### Sheets that contain bismuth compared by electron affinity, band gap and ionisation energy

Below are the electron affinity, band gap and ionisation energy of 7 sheets that contain bismuth. They come from HSE06@PBE calculations in GPAW. Structural relaxation was done separately, with PBE+D3(BJ).

| crystal | form | electron affinity (eV) | band gap (eV) | ionisation energy (eV) |
|---|---|---|---|---|
| Bi2S3 | turned 180°, S over S | 5.08 | 1.56 | 6.64 |
| Bi4TeSe5 | single layer | 4.75 | 1.42 | 6.16 |
| BiClO | 2 layers | 4.54 | 3.67 | 8.20 |
| Bi2TeSe2 | turned 180°, Se over Se | 4.51 | 1.47 | 5.98 |
| LaBiS2O | 2 layers | 4.40 | 1.02 | 5.42 |
| Bi2S2O | single layer | 3.99 | 1.23 | 5.22 |
| BiSbI6 | 2 layers | 3.70 | 2.84 | 6.54 |

The band gap is largest for BiClO, at 3.67 eV, and smallest for LaBiS2O, at 1.02 eV. Crystals with a higher ionisation energy tend to have a larger band gap. An exception is Bi2S3. Its ionisation energy of 6.64 eV is higher than the 6.54 eV of BiSbI6. Its band gap of 1.56 eV is smaller than the 2.84 eV of BiSbI6. Compare Bi2S3 and BiSbI6. Their ionisation energies, 6.64 eV and 6.54 eV, are almost equal. Their band gaps, 1.56 eV and 2.84 eV, are clearly different. The mean band gap is 1.27 eV among the 3 crystals that contain sulfur and 2.35 eV among the remaining ones.